# Crystals of space group R-3m: effective electron mass and minimum direct gap

For 11 crystals of space group R-3m, the effective electron mass and minimum direct gap given below were obtained from GLLB-SC calculations carried out in GPAW. The crystal structures used here had previously been relaxed with PBEsol. The mean atomic mass listed in the table is obtained from the formula and does not depend on the calculations.

```
crystal,electron mass (mₑ),mean atomic mass (u),minimum direct gap (eV)
K2CaC2O6,1.66,21.7,8.033
InAgO2,0.33,63.7,2.062
Zr3Sn3N8,0.32,53.0,3.411
Sr2BN2Cl,0.47,41.6,5.647
KYS2,0.60,48.0,5.078
Ge3Sn3N8,0.14,49.0,1.970
Ca2PBr,0.48,47.8,3.473
K4HgP2,0.38,59.8,3.173
MgZnSe2,0.25,61.9,1.562
BaSnTe2,0.24,127.8,2.186
MgCdSe2,0.26,73.7,1.898
```

- No crystal in the table exceeds the minimum direct gap of K2CaC2O6 (8.033 eV), and none falls below that of MgZnSe2 (1.562 eV).
- Effective electron mass and minimum direct gap are positively correlated in this set: crystals whose effective electron mass is larger mostly have a larger minimum direct gap.
- This does not apply to every pair. MgZnSe2 has a larger effective electron mass than Ge3Sn3N8 (0.25 mₑ and 0.14 mₑ) and nevertheless a smaller minimum direct gap (1.562 eV and 1.970 eV).
- A further deviation concerns MgCdSe2. Its effective electron mass is larger than that of BaSnTe2 (0.26 mₑ against 0.24 mₑ), but its minimum direct gap is nevertheless smaller, at 1.898 eV compared with 2.186 eV for BaSnTe2.
- The mean minimum direct gap is 5.428 eV for the 3 crystals that contain potassium and 2.776 eV for all other crystals in the table.